Here we look at 7 crystals that contain aluminium. Their volume per atom, effective hole mass and density were calculated with LDA, using VASP 6.6.1, and are collected in the table.

```
crystal           volume per atom (Å³)  hole mass (mₑ)  density (g/cm³)
Al3BiO6 (R3)                     9.769            1.64              6.6
Lu3AlO6 (R-3)                   11.995            1.96              9.0
InAlN2 (Pmc2_1)                 12.481            0.53              5.6
AlGaP2O8 (C2)                   13.677            3.01              2.9
AlBAs2 (P-4m2)                  17.703            0.22              4.4
LiAlSe2 (R-3m)                  17.899            0.48              4.4
Al2GaAsP2 (P3m1)                20.767            0.21              3.5
```

Here the density and the volume per atom tend to move in opposite directions. Not every pair follows this. Although LiAlSe2 has a higher density than AlGaP2O8 (4.4 g/cm³ against 2.9 g/cm³), its volume per atom is larger (17.899 Å³ against 13.677 Å³).

The higher density of LiAlSe2 comes from its mean atomic mass of 47.97 u, against 23.89 u for AlGaP2O8. This holds even though each atom in LiAlSe2 occupies more volume. In this set, no crystal has a density above that of Lu3AlO6 (9.0 g/cm³), and none has one below that of AlGaP2O8 (2.9 g/cm³).